The table covers 13 crystals of four elements. Their formation energy, volume per atom and minimum direct gap were not measured but calculated, using LDA as implemented in CP2K. The column of mean atomic mass was derived from the chemical formula alone and was not calculated.

```
crystal     structure  formation energy (eV/atom)  volume per atom (Å³)  mean atomic mass (u)  minimum direct gap (eV)
YScAl2O6        P-3m1                     -3.6022                  10.7                    28                    4.425
SiGeN2O          P2_1                     -1.4345                  12.4                    29                    4.239
K2CdCl2F2      P4/mmm                     -2.2075                  24.0                    43                    3.922
Si2GeSnO8       P-4m2                     -2.2201                  19.8                    31                    3.687
ZnTeH4N2         P2_1                     -0.4580                  12.1                    28                    2.638
KNaZrN2         P-4m2                     -0.6999                  18.5                    36                    1.903
MgSn3C4N8        R-3m                     -0.1229                  14.0                    34                    1.891
Al3In2BN6          Cm                     -0.9972                  10.9                    34                    1.831
KBi4IO6        P6/mmm                     -1.0873                  24.1                    91                    1.800
Al5InAs2P4         Cm                     -0.5058                  21.5                    44                    1.726
B4SbAsP2         Pmm2                     -0.0736                  13.2                    38                    0.858
Al5GaSb2P4         Cm                     -0.4052                  22.4                    48                    0.656
Al2InSb2As         Cm                     -0.2270                  27.8                    81                    0.650
```

Where the formation energy was higher, the minimum direct gap was mostly smaller. ZnTeH4N2 and KBi4IO6 did not fit this. The formation energy of ZnTeH4N2 was higher (-0.4580 eV/atom against -1.0873 eV/atom), but its minimum direct gap, 2.638 eV, was larger than the 1.800 eV of KBi4IO6. Whether every crystal in this data set can be made was not shown by these calculations. Some are known only on paper.